We calculated the change in volume per atom, density of states near the Fermi level and distance to the site's neighbours of 8 point defects in crystals that contain carbon. The method was PBEsol, and the program was VASP. The results are in the table.

```
crystal   crystal structure                     defect  change in volume (%)  DOS within 0.4 eV of the Fermi level (states/eV per atom)  mean distance to neighbours (Å)
TaSiC2                 P3m1                      25% V                  −3.0                                                      0.288                           1.9446
Hf4CN3                 R-3m                    16.7% B                   2.4                                                      0.282                           2.3279
La3InC                Pm-3m                    12.5% S                   2.4                                                      0.722                           2.7554
VSi3C4                 P3m1  B-doped, cell of 32 atoms                   1.0                                                      0.274                           1.9323
TaNbCN                 Pmm2                    12.5% P                   3.4                                                      0.359                           2.4334
TiTaC2                 R-3m                    12.5% S                   5.5                                                      0.294                           2.3761
Zr5Al2C3               R-3m                   16.7% Sn                   0.4                                                      0.323                           3.1860
SiC                    Pmma  P-doped, cell of 32 atoms                  −0.8                                                      0.204                           1.8223
```

We saw a tendency in the table. Where the density of states near the Fermi level was higher, the distance to the site's neighbours was mostly larger too. The tendency failed for TaSiC2 with 25% V and Hf4CN3 with 16.7% B. TaSiC2 with 25% V had a higher density of states near the Fermi level (0.288 states/eV per atom against 0.282 states/eV per atom). But its distance to the site's neighbours of 1.9446 Å was smaller than the 2.3279 Å of Hf4CN3 with 16.7% B. The 3 crystals that contain silicon had a mean distance to the site's neighbours of 1.8997 Å. The others averaged 2.6158 Å. Of all the crystals, Zr5Al2C3 with 16.7% Sn reached the largest distance to the site's neighbours: 3.1860 Å. P-doped SiC had the smallest distance to the site's neighbours: 1.8223 Å.